For 9 crystals that contain magnesium, the band gap, elastic constant C13 and elastic constant C11 were calculated with PBE using VASP, and the results are given below.

| crystal | structure | band gap (eV) | C13 (GPa) | C11 (GPa) |
|---|---|---|---|---|
| MgMnO2 | P3m1 | 0.00 | 91.6 | 162.27 |
| Mg2TeS | P4/mmm | 0.95 | 30.6 | 107.89 |
| Mg4ZnSe5 | I4/m | 0.97 | 37.0 | 113.86 |
| Y2MgTe4 | P-6m2 | 1.09 | 21.6 | 36.35 |
| MgCd3S4 | P3m1 | 1.44 | 38.0 | 79.20 |
| CaMg2N2 | P-3m1 | 2.01 | 51.7 | 212.08 |
| Mg2SiSnN4 | I-4 | 2.02 | 122.1 | 218.53 |
| Mg3ZnO4 | P3m1 | 2.08 | 74.8 | 188.47 |
| MgTiB2O6 | R-3 | 2.84 | 70.1 | 330.13 |

The elastic constant C11 and the band gap tend to rise together: a higher elastic constant C11 usually goes with a larger band gap. MgMnO2 and Y2MgTe4 go against this tendency. The elastic constant C11 of MgMnO2 is higher (162.27 GPa against 36.35 GPa), yet its band gap is smaller: 0.00 eV against 1.09 eV.